Using SevenNet with SevenNet-0, the maximum zone-centre phonon frequency without LO shift, mean nearest-neighbour distance and minimum optical phonon frequency were calculated for 15 crystals that contain selenium, and the table below gives the values.

| crystal | structure | max. phonon at Γ, no LO shift (cm⁻¹) | mean nearest-neighbour distance (Å) | min. optical phonon at Γ (cm⁻¹) |
|---|---|---|---|---|
| Sn2SeS | P4/mmm | 69.1 | 2.9785 | -122 |
| Pb6Se5O | C2/m | 281.9 | 2.8530 | -99 |
| Sc2SeO2 | I4/mmm | 534.6 | 2.2952 | -45 |
| ZrSiSe4 | I4_1/amd | 455.0 | 2.3678 | -34 |
| Ni3PtTe3Se | P3m1 | 196.8 | 2.6295 | -33 |
| Pb2SeS | P3m1 | 170.4 | 3.0431 | -32 |
| In2SeS | Pmn2_1 | 263.8 | 2.6056 | 19 |
| ZnCd4Te4Se | R3m | 165.2 | 2.7614 | 21 |
| Cd7Te4Se2S | Cm | 227.8 | 2.7119 | 21 |
| ThSe2 | Pnma | 182.3 | 2.9893 | 35 |
| AlInSe3 | R-3 | 274.4 | 2.5794 | 35 |
| HfSiSe4 | P-4m2 | 283.4 | 2.5632 | 40 |
| Ba2CuSe3 | P-6 | 247.0 | 2.6008 | 51 |
| GaCuSe2 | I-42d | 217.4 | 2.4390 | 52 |
| La4SeSO4 | P2/m | 421.9 | 2.5413 | 83 |

The mean nearest-neighbour distance spans from 2.2952 Å for Sc2SeO2 up to 3.0431 Å for Pb2SeS. In most cases, a crystal with a higher maximum zone-centre phonon frequency without LO shift has a smaller mean nearest-neighbour distance. An exception to the tendency is found in Pb6Se5O and GaCuSe2, where the maximum zone-centre phonon frequency without LO shift is higher for Pb6Se5O (281.9 cm⁻¹ versus 217.4 cm⁻¹) while the mean nearest-neighbour distance of Pb6Se5O is larger (2.8530 Å versus 2.4390 Å). Imaginary phonon frequencies appear in the table with a negative sign. Their presence indicates that the structure, as given, is not a stable form. Whether all of these crystals can actually be made is not shown by calculations of this kind, and some of them exist only on paper.